## Calculated Debye temperature, linear thermal expansion coefficient at 300 K, Young's modulus and basal-plane Drude plasma energy of crystals of three elements

Calculated values of Debye temperature, linear thermal expansion coefficient at 300 K, Young's modulus and basal-plane Drude plasma energy are reported here for 8 crystals of three elements. They were obtained with VASP 6.6.1 at the PBEsol level.

```
crystal	structure	elastic Debye temperature (K)	linear thermal expansion at 300 K (×10⁻⁶/K)	Young's modulus (GPa)	basal-plane Drude plasma energy (eV)
BaSr2Hg3	P-3m1	151	23.2	42.4	4.2
GaInAs2	R-3m	233	19.4	66.5	7.5
NaTiS2	R-3m	462	16.6	104.8	4.1
BaRu2As2	I4/mmm	290	10.1	115.8	3.2
Zr2TiN3	I4/mmm	731	6.6	411.6	7.8
ZrTaN2	P-3m1	620	6.4	479.9	5.9
ZrHfB2	P4/mmm	437	5.8	224.1	6.9
Hf2TiC3	P-3m1	610	5.5	449.5	3.5
```

- Across the table, the basal-plane Drude plasma energy is highest for Zr2TiN3 (7.8 eV) and lowest for BaRu2As2 (3.2 eV).
- The basal-plane Drude plasma energy and the Debye temperature do not appear to be correlated in any obvious way for these crystals.
- Taking the 3 entries that contain zirconium separately, we obtain a mean basal-plane Drude plasma energy of 6.9 eV, against 4.5 eV for the rest of the table.